**Table of calculated mean nearest-neighbour distance and band gap for crystals that contain sulfur**

For 8 crystals that contain sulfur, the mean nearest-neighbour distance and band gap were calculated with optB88-vdW. The calculations were performed with CP2K 2026.2, and the results are collected in the table.

| crystal | mean nearest-neighbour distance (Å) | band gap (eV) |
|---|---|---|
| Nb4TeSe4S3 (P3m1) | 2.60 | 0.0 |
| La2SO2 (P-3m1) | 2.56 | 3.0 |
| Ta4MoS8 (P-3m1) | 2.48 | 0.0 |
| GaInS3 (P6_3/mmc) | 2.48 | 0.0 |
| TaS2 (R-3m) | 2.48 | 0.0 |
| LaNbS4 (I4_1/a) | 2.41 | 1.2 |
| ReMoS4 (C2/m) | 2.41 | 0.0 |
| SeS2 (C2) | 2.17 | 1.2 |

Within this set, the mean nearest-neighbour distances and band gaps show no evident correlation. The largest mean nearest-neighbour distance in the table is found for Nb4TeSe4S3, at 2.60 Å, and the smallest for SeS2, at 2.17 Å.